This table reports calculated electron affinity, minimum direct gap and ionisation energy for 9 films with (010) faces that contain selenium. All values come from r2SCAN calculations performed in VASP. The geometries were taken from an earlier relaxation with PBEsol.

| crystal | crystal structure | film | electron affinity (eV) | minimum direct gap (eV) | ionisation energy (eV) |
|---|---|---|---|---|---|
| K3Se2Cl3O7(010) | – | 8 Å, Se at the surface | 3.33 | 2.7 | 6.0 |
| Cd5Te4Se(010) | R3m | 4.5 Å | 3.26 | 2.4 | 5.6 |
| Sb4Te5Se(010) | C2/m | 4.2 Å | 3.60 | 1.4 | 5.0 |
| Pb4Te2SeS(010) | C2/m | 8.8 Å | 3.62 | 1.3 | 4.9 |
| Ga2HgSe2(010) | C2/m | 9.3 Å | 4.04 | 1.2 | 5.2 |
| Pb5Te3Se2(010) | C2/m | 12.6 Å | 3.40 | 1.2 | 4.6 |
| Sb4Te3Se3(010) | C2/m | 8.3 Å | 4.02 | 1.1 | 5.0 |
| Sn2Sb2Te4Se(010) | Cm | 12.2 Å | 4.02 | 0.5 | 4.4 |
| Pb6SeS5(010) | C2/m | 18.9 Å | 3.97 | 0.3 | 4.3 |

- The largest electron affinity in the table belongs to Ga2HgSe2(010), with 4.04 eV. At the other end of the range lies Cd5Te4Se(010), with 3.26 eV.
- The data suggest an inverse tendency: where the minimum direct gap is larger, the electron affinity is usually smaller.
- Ga2HgSe2(010) and Pb6SeS5(010) go against this tendency. Ga2HgSe2(010) has the larger minimum direct gap of the two (1.2 eV against 0.3 eV). Yet its electron affinity is larger: 4.04 eV against 3.97 eV.
- Crystals that contain antimony, 3 in number, show a mean electron affinity of 3.88 eV, while the others show 3.60 eV.